This table holds calculated values for 13 crystals of four elements. It gives their net spin moment per atom and degree of spin polarisation near the Fermi level. LDA in Quantum ESPRESSO was used. Relaxation of the structures was done earlier, with rev-vdW-DF2.

| crystal | structure | net moment per atom (μB) | degree of spin polarisation (%) |
|---|---|---|---|
| CrRuBr3Cl3 | R3 | 0.257 | 86.4 |
| Ti2VSe4S2 | P3m1 | 0.076 | 6.0 |
| CoNiN2Cl2 | Amm2 | 0.084 | 0.7 |
| NbCrSe2S2 | P2/m | 0.369 | 14.9 |
| VMnBr2N2 | P-6m2 | 0.862 | 26.9 |
| VReTe2Se2 | P-6m2 | 0.121 | 15.1 |
| CrNiBr3Cl3 | R3 | 0.225 | 58.8 |
| Ti2CrSe4S2 | P3m1 | 0.237 | 46.2 |
| Ni2SBr2O | Pmm2 | 0.046 | 7.6 |
| VCrSe2S2 | P3m1 | 0.073 | 10.8 |
| VGe2SbTe5 | P3m1 | 0.227 | 92.5 |
| CoIrSb2O6 | P4mm | 0.209 | 36.8 |
| Cr2GePbO6 | P4mm | 0.400 | 99.4 |

The degree of spin polarisation near the Fermi level ranges from 0.7 % for CoNiN2Cl2 to 99.4 % for Cr2GePbO6. The degree of spin polarisation near the Fermi level and the net spin moment per atom tend to rise together. A higher degree of spin polarisation near the Fermi level mostly goes with a larger net spin moment per atom. Compare VGe2SbTe5 and VMnBr2N2. VGe2SbTe5 has a higher degree of spin polarisation near the Fermi level, 92.5 % against 26.9 %. Yet its net spin moment per atom is smaller, 0.227 μB against 0.862 μB. The 5 crystals that contain sulfur have a mean degree of spin polarisation near the Fermi level of 17.1 %. The others have a mean of 52.1 %.